Summary of ionisation energy, electron affinity and minimum direct gap for films that contain selenium

Calculated values of ionisation energy, electron affinity and minimum direct gap are given below for 16 films that contain selenium. All were obtained with HSE06 in VASP. Relaxation of the structures had been carried out beforehand with PBEsol.

| crystal | crystal structure | film | ionisation energy (eV) | electron affinity (eV) | minimum direct gap (eV) |
|---|---|---|---|---|---|
| GeSnTeSe(010) | Cm | 10.4 Å | 4.8 | 3.933 | 0.9 |
| AlAgSeS(010) | Cc | 8.2 Å | 6.4 | 3.592 | 2.9 |
| CdHg2Se3(11-20) | P3m1 | 4.3 Å | 5.9 | 3.774 | 2.2 |
| MgCdSe2(11-20) | R3m | 8.5 Å | 6.6 | 3.681 | 2.9 |
| Ge3TeSeS(11-20) | P3m1 | 7.9 Å | 5.0 | 3.884 | 1.3 |
| GaCuSeS(010) | Cc | 11.5 Å | 6.0 | 3.668 | 2.3 |
| HgSe(110) | zinc blende | 6.6 Å | 5.8 | 4.312 | 1.4 |
| ZnHgSeS(11-20) | P3m1 | 8.0 Å | 6.2 | 3.993 | 2.2 |
| Ti3SeO5(001) | – | 14 Å, Se at the surface | 7.3 | 4.613 | 2.9 |
| ZnBe3Se2S2(11-20) | R3m | 3.6 Å | 7.1 | 2.334 | 4.9 |
| InCuSe2(110) | I-42d | 8.2 Å | 5.7 | 4.093 | 1.6 |
| SnSe(001) | rock salt | 8.9 Å | 4.2 | 3.640 | 0.5 |
| CdSe(110) | zinc blende | 8.6 Å | 6.3 | 3.949 | 2.3 |
| SnSeS(110) | I4_1md | 10.6 Å | 6.3 | 4.999 | 1.3 |
| BeSe(110) | zinc blende | 3.6 Å | 6.9 | 2.528 | 4.9 |
| Li2Se(111) | antifluorite | 13.7 Å | 5.2 | 1.154 | 4.0 |

A larger minimum direct gap mostly goes with a higher ionisation energy. An exception is seen for Li2Se(111) and SnSeS(110): Li2Se(111) has the larger minimum direct gap of the two (4.0 eV against 1.3 eV), yet its ionisation energy is lower (5.2 eV against 6.3 eV). A mean minimum direct gap of 0.9 eV is obtained for the 3 crystals that contain tin, compared with 2.8 eV for the rest.